**Results for crystals of space group Cm: formation energy, mean nearest-neighbour distance and density**

This report covers 10 crystals of space group Cm. For each of them I calculated the formation energy, mean nearest-neighbour distance and density with PBE in VASP, and the table gives the values.

| crystal | formation energy (eV/atom) | mean nearest-neighbour distance (Å) | density (g/cm³) |
|---|---|---|---|
| Mg4ZnCdO6 | -1.846 | 2.024 | 3.81 |
| CaZn3O4 | -1.747 | 2.025 | 4.56 |
| Zr2HfTiSi8 | -0.600 | 2.551 | 5.43 |
| Co2HgO3 | -0.553 | 1.940 | 7.08 |
| AlGaIn2As4 | -0.299 | 2.532 | 4.89 |
| Ga3In3Sb4AsP | -0.154 | 2.612 | 5.24 |
| CdRh2Ge2Pb | -0.132 | 2.682 | 9.91 |
| In6Sb5As | -0.132 | 2.809 | 5.38 |
| Ge5Te3SeS | -0.130 | 2.688 | 5.49 |
| Hg2TeS | -0.108 | 2.683 | 7.33 |

Broadly, a crystal with a higher formation energy also has a larger mean nearest-neighbour distance in these results. The trend does not hold for Co2HgO3 and CaZn3O4. Although the formation energy of Co2HgO3 is higher (-0.553 eV/atom compared with -1.747 eV/atom), its mean nearest-neighbour distance of 1.940 Å is smaller than the 2.025 Å of CaZn3O4.

I see a further case with Hg2TeS and In6Sb5As: Hg2TeS has the higher formation energy (-0.108 eV/atom, compared with -0.132 eV/atom for In6Sb5As), but its mean nearest-neighbour distance is smaller, at 2.683 Å against 2.809 Å. Of the crystals in the table, In6Sb5As has the largest mean nearest-neighbour distance (2.809 Å) and Co2HgO3 the smallest mean nearest-neighbour distance (1.940 Å).

Calculations of this kind do not show whether all of these crystals can be made, and some of them exist only on paper.